Calculated band gaps of crystals of space group I4/m

These are calculated values, not measured ones: band gaps for 12 crystals of space group I4/m, computed with LDA using GPAW 26.7.0. Before these calculations, the structures had been relaxed with PBEsol. The mean atomic mass follows from the formula alone and was not computed.

```
crystal     mean atomic mass (u)  band gap (eV)
Sr2TaInO6                  56.70           4.12
Sr2TaGaO6                  52.19           4.07
Sr2ZrSnO6                  48.12           4.04
Sr2ZrHfO6                  54.09           3.81
Zr4HfO10                   46.89           3.33
Sr2TiSnO6                  43.78           3.03
Ba2ZrPbO6                  66.91           2.19
Mg2ZrSnO6                  35.45           2.16
PtIr4                     192.79           0.00
Sr2TiMoO6                  41.51           0.00
Ba2CuMoSe6                 90.80           0.00
VW4N5                      85.63           0.00
```

Split the table into the 9 crystals that contain oxygen and the others: the mean band gap is 2.97 eV for the first group and 0.00 eV for the second. In this table the band gap and the mean atomic mass show no clear relation.